Elastic constant C11, Young's modulus and transverse speed of sound of crystals of space group R3m

The table lists the elastic constant C11, Young's modulus and transverse speed of sound of 16 crystals of space group R3m, calculated with SevenNet-l3i5 in SevenNet.

| crystal | C11 (GPa) | Young's modulus (GPa) | transverse speed of sound (km/s) |
|---|---|---|---|
| GaInSb2 | 55.77 | 38 | 1.650 |
| ZrNbC | 267.35 | 140 | 2.758 |
| AlInCu3O6 | 185.27 | 53 | 1.823 |
| AlGa4AsP4 | 130.85 | 96 | 3.097 |
| Al2Cu2Pt | 218.60 | 131 | 2.336 |
| Sc2ZnO4 | 243.77 | 149 | 3.682 |
| GaInSbP | 77.77 | 63 | 2.235 |
| AlAgAu | 107.79 | 51 | 1.300 |
| SrHfO2F2 | 182.05 | 129 | 2.667 |
| BaSrTi2O6 | 232.73 | 106 | 2.724 |
| MgGaInS4 | 85.39 | 47 | 2.173 |
| Al2CO | 260.65 | 162 | 4.610 |
| AlInCd3O6 | 154.35 | 77 | 2.119 |
| GaInP2 | 105.60 | 88 | 2.846 |
| NbWSiC | 243.02 | 175 | 2.597 |
| InCdSbSe | 59.64 | 35 | 1.560 |

Among these crystals, ZrNbC has the highest elastic constant C11 (267.35 GPa) and GaInSb2 the lowest elastic constant C11 (55.77 GPa). A higher Young's modulus is, for most entries, accompanied by a higher elastic constant C11. One exception concerns AlGa4AsP4 and AlInCu3O6. The Young's modulus is higher for AlGa4AsP4 (96 GPa) than for AlInCu3O6 (53 GPa), whereas the elastic constant C11 is lower for AlGa4AsP4 (130.85 GPa) than for AlInCu3O6 (185.27 GPa). The tendency is also not followed by NbWSiC relative to ZrNbC. The Young's modulus is higher for NbWSiC (175 GPa) than for ZrNbC (140 GPa), whereas the elastic constant C11 is lower for NbWSiC (243.02 GPa) than for ZrNbC (267.35 GPa). The mean elastic constant C11 is 64.39 GPa for the 3 crystals that contain antimony and 185.96 GPa for all other crystals in the table.